# Table of density of states near the Fermi level, density, volume per atom and band gap for crystals that contain strontium

Calculated density of states near the Fermi level, density, volume per atom and band gap of 9 crystals that contain strontium. Method vdW-DF-cx, program SIESTA 5.4.2.

```
crystal              DOS within 0.2 eV of the Fermi level (states/eV per atom)  density (g/cm³)  volume per atom (Å³)  band gap (eV)
SrLi2 (cubic Laves)                                                      0.979            1.762                  31.9            0.0
SrAl2 (cubic Laves)                                                      0.487            3.380                  23.2            0.0
SrCd2SbP (P3m1)                                                          0.031            5.760                  26.8            0.0
Sr2TiRuO6 (P4/mmm)                                                       0.367            5.856                  11.9            0.0
SrCuSb (P6_3/mmc)                                                        0.117            5.971                  25.3            0.0
SrTiNi2Sb2 (R3m)                                                         0.253            6.550                  21.0            0.0
SrNi2Ge2 (I4/mmm)                                                        0.648            6.667                  17.4            0.0
SrNb2PbO6 (P4/mmm)                                                       0.315            7.229                  13.2            0.0
SrCaTa2O6 (P4/mmm)                                                       0.235            7.513                  12.9            0.0
```

The highest density belongs to SrCaTa2O6 at 7.513 g/cm³, the lowest density to SrLi2 at 1.762 g/cm³. On the whole, the larger the volume per atom, the lower the density. SrNi2Ge2 and Sr2TiRuO6 go against this. SrNi2Ge2 has the larger volume per atom (17.4 Å³ against 11.9 Å³) but a higher density (6.667 g/cm³ against 5.856 g/cm³). Heavier atoms on average (70.05 u for SrNi2Ge2, 42.02 u for Sr2TiRuO6) make SrNi2Ge2 the denser crystal, even with more volume per atom. Crystals that contain oxygen (3 of them) average 6.866 g/cm³ in density, against 5.015 g/cm³ for the others.